Calculated volume per atom, maximum zone-centre phonon frequency without LO shift and shear modulus of crystals of four elements

The following table gives calculated values for 18 crystals of four elements: the volume per atom, maximum zone-centre phonon frequency without LO shift and shear modulus, obtained with PET-OMAD-S in UPET. The mean atomic mass in the table is fixed by the formula of each crystal, so no calculation is needed for it.

| crystal | structure | mean atomic mass (u) | volume per atom (Å³) | max. phonon at Γ, no LO shift (cm⁻¹) | shear modulus (GPa) |
|---|---|---|---|---|---|
| YSc2Al3N6 | P3m1 | 29 | 10.2 | 723 | 144 |
| Sc3AlBN5 | Cm | 24 | 10.3 | 1136 | 100 |
| HfTa2W2C5 | C2/m | 97 | 10.9 | 698 | 155 |
| Hf2TiCN2 | P3m1 | 74 | 11.0 | 634 | 168 |
| HfTa4WC6 | P3m1 | 97 | 11.0 | 707 | 160 |
| Hf3TiCN3 | P4mm | 80 | 11.2 | 638 | 165 |
| Ta2NbCN2 | Amm2 | 82 | 11.5 | 762 | 162 |
| LuScIn2N4 | P2/m | 63 | 12.3 | 581 | 107 |
| Si5Ge2SnC4 | P3m1 | 38 | 14.2 | 794 | 64 |
| CaZnAsF | P4/nmm | 50 | 16.9 | 302 | 33 |
| Al2InAuP4 | Pmm2 | 61 | 21.6 | 427 | 15 |
| AlGa3SbP3 | R3m | 56 | 22.1 | 398 | 40 |
| CaCd2BiAs | P3m1 | 110 | 26.5 | 163 | 18 |
| Mg3Hg4Se5S2 | R3m | 95 | 26.6 | 346 | 13 |
| In7SbAs5P | R3m | 95 | 28.7 | 308 | 25 |
| Al2GaIn2Sb5 | Cm | 96 | 31.0 | 307 | 24 |
| SrCaSbI | Pmmm | 94 | 34.5 | 164 | 18 |
| BaSrCa2Sn2 | Pmn2_1 | 90 | 35.1 | 176 | 18 |

The volume per atom mostly runs against the shear modulus: crystals with a higher shear modulus generally show a smaller volume per atom. An exception can be seen in Ta2NbCN2 and Sc3AlBN5. With a shear modulus of 162 GPa against 100 GPa, Ta2NbCN2 has the higher shear modulus, and still its volume per atom is larger: 11.5 Å³ against 10.3 Å³ for Sc3AlBN5. Of the crystals in the table, Hf2TiCN2 has the highest shear modulus (168 GPa) and Mg3Hg4Se5S2 has the lowest shear modulus (13 GPa).

The calculations say nothing about whether all of these crystals can be made. Some of them have so far only been described on paper.